### Iron-doped crystals: density of states near the Fermi level and maximum atomic spin moment

The table lists density of states near the Fermi level and maximum atomic spin moment for 13 iron-doped crystals, calculated with r2SCAN in the unnamed plane-wave code. Structures were relaxed beforehand with PBE.

| crystal | crystal structure | defect | DOS within 0.4 eV of the Fermi level (states/eV per atom) | max. spin moment of an atom (μB) |
|---|---|---|---|---|
| Pd3Ru3Re2 | C2/m | Fe-doped, cell of 32 atoms | 1.02 | 3.1 |
| AlCu | C2/m | Fe-doped, cell of 30 atoms | 0.24 | 2.9 |
| NiPdSi | P-62m | Fe-doped, cell of 27 atoms | 0.29 | 2.0 |
| Zn2NiPd | Pmmm | Fe-doped, cell of 32 atoms | 0.36 | 2.7 |
| Pd4Pt2Si2Ge | Amm2 | Fe-doped, cell of 36 atoms | 0.24 | 2.3 |
| Zn2NiCu | Pmmm | Fe-doped, −2.4% biaxial strain in the (010) plane, cell of 32 atoms | 0.38 | 2.8 |
| NiRu3 | P-6m2 | Fe-doped, +1% biaxial strain in the (0001) plane, cell of 36 atoms | 0.97 | 3.1 |
| Al2CoNi | Heusler | Fe-doped, cell of 32 atoms | 0.27 | 1.1 |
| Al10WMo | P312 | Fe-doped, cell of 48 atoms | 0.22 | 2.9 |
| CoNi3O4 | Cmmm | Fe-doped, cell of 32 atoms | 0.15 | 3.6 |
| TiTaAl4 | Amm2 | Fe-doped, cell of 36 atoms | 0.39 | 2.6 |
| Co3RuSi3Ge | R3 | Fe-doped, cell of 32 atoms | 0.38 | 1.2 |
| VPt3 | Cu3Au type | Fe-doped, cell of 32 atoms | 0.88 | 3.6 |

The density of states near the Fermi level does not follow the maximum atomic spin moment in any clear way here. Mean maximum atomic spin moment: 1.8 μB for the 3 crystals that contain silicon, 2.8 μB for the rest.